I calculated the maximum gap near the Fermi level and change in volume per atom of 18 point defects in crystals that contain strontium with PBEsol, using the unnamed plane-wave code, and the values are collected below.

| crystal | crystal structure | defect | max. gap near the Fermi level (eV) | change in volume (%) |
|---|---|---|---|---|
| SrWO4 | I4_1/a | 25% Lu | 3.8 | −6.5 |
| SrTaNO2 | C2/m | Y-doped, cell of 40 atoms | 1.5 | −1.0 |
| SrCd2AsP | P4mm | 8.33% Ag | 0.7 | −0.9 |
| SrCl2 | fluorite | Ca-doped, cell of 48 atoms | 5.2 | −0.7 |
| Sr3V2O8 | R-3m | 8.33% In | 1.6 | −0.4 |
| Sr2GeS4 | P2_1/m | Pb-doped, cell of 28 atoms | 2.0 | 0.1 |
| Sr3SiO | Pnma | Ge-doped, cell of 40 atoms | 0.3 | 0.1 |
| SrYCuSe3 | Cmcm | 25% Pd | 0.9 | 0.1 |
| Ba3SrTa2O9 | P6_3/m | N-doped, cell of 30 atoms | 2.7 | 0.3 |
| SrCaTi2O6 | I-42m | Na-doped, cell of 40 atoms | 2.2 | 0.4 |
| Sr2TiO4 | I4/mmm | W-doped, cell of 63 atoms | 2.1 | 0.7 |
| SrSnS3 | Pnma | Bi-doped, cell of 40 atoms | 0.5 | 0.8 |
| Sr2MgB2S6 | C2/m | P-doped, cell of 33 atoms | 0.5 | 1.0 |
| BaSrIClF2 | Pm | 12.5% Te | 2.9 | 1.5 |
| Sr2GeO4 | Ama2 | Ba-doped, cell of 28 atoms | 3.3 | 1.9 |
| BaSrHf2O6 | Imm2 | 16.7% F | 3.9 | 2.2 |
| Sr2SnO4 | Cmce | S-doped, cell of 28 atoms | 2.1 | 5.6 |
| SrCaAu4O8 | I-4 | 12.5% Cl | 1.1 | 8.3 |

In this table I see no clear relation between the change in volume per atom and the maximum gap near the Fermi level. At the top of the range in maximum gap near the Fermi level is Ca-doped SrCl2 with 5.2 eV, at the bottom Ge-doped Sr3SiO with 0.3 eV.